# Crystals that contain aluminium compared by effective hole mass and effective electron mass

Take 14 crystals that contain aluminium. Their effective hole mass and effective electron mass were worked out with PBE in SIESTA, and that is what the table shows. The geometries used here come from an earlier relaxation with PBEsol. We didn't calculate the mean atomic mass. You can read it off the chemical formula.

| crystal | hole mass (mₑ) | mean atomic mass (u) | electron mass (mₑ) |
|---|---|---|---|
| AlGa2SbAs2 (Pmn2_1) | 0.11 | 73 | 0.052 |
| Al2In2SbAs3 (C2) | 0.12 | 79 | 0.057 |
| Al5GaSb3As3 (Pm) | 0.17 | 66 | 0.106 |
| GaAlSb2 (Cm) | 0.11 | 85 | 0.129 |
| Zn3AlGaO6 (R3m) | 1.15 | 35 | 0.237 |
| GaAlN2 (P3m1) | 0.67 | 31 | 0.242 |
| AlGa3O6 (Cm) | 3.44 | 33 | 0.278 |
| ScAlGa2N4 (P-42m) | 1.63 | 33 | 0.282 |
| MgAl3GaCdO8 (R3m) | 1.19 | 30 | 0.313 |
| Sc2AlGaN4 (P2/m) | 0.42 | 30 | 0.379 |
| AlBN2 (P3m1) | 0.83 | 16 | 0.502 |
| TaAlO4 (C2/m) | 2.68 | 45 | 1.186 |
| YAl4BN6 (P3m1) | 0.74 | 24 | 1.523 |
| ScTa2AlO8 (P2) | 1.94 | 47 | 1.844 |

There is a tendency here: where the effective hole mass is larger, the effective electron mass is usually larger too. An exception is AlGa3O6: its effective hole mass is larger than that of YAl4BN6 (3.44 mₑ against 0.74 mₑ), yet its effective electron mass is smaller (0.278 mₑ against 1.523 mₑ). Of the crystals here, 5 contain oxygen. Their mean effective hole mass is 2.08 mₑ, against 0.53 mₑ for the others. These calculations don't tell us whether all of these crystals can actually be made, and some of them exist only on paper.